Electron affinity, ionisation energy and minimum direct gap for a set of sheets that contain tellurium

Using CP2K 2026.2 with PBE, the electron affinity, ionisation energy and minimum direct gap were calculated for 6 sheets that contain tellurium, and the table below gives the values. The crystal structures had been relaxed beforehand with rev-vdW-DF2.

```
crystal                   form  electron affinity (eV)  ionisation energy (eV)  minimum direct gap (eV)
CdMoTeO6          single layer                    4.79                     8.0                    3.288
SnSb2Te4          single layer                    4.24                     4.9                    0.832
MoTe2             single layer                    3.62                     4.8                    1.137
WMoTe4            single layer                    3.57                     4.7                    1.112
PbSb2Te4  parallel, Te over Sb                    3.54                     4.0                    0.445
WTe2                  4 layers                    2.89                     3.9                    1.025
```

CdMoTeO6 has the highest ionisation energy in the table, 8.0 eV, and WTe2 the lowest ionisation energy, 3.9 eV. Every crystal holds the same place in the ranking by ionisation energy as in the ranking by electron affinity. Averaged over the 3 crystals that contain molybdenum, the ionisation energy is 5.8 eV. For the remaining crystals the mean is 4.3 eV.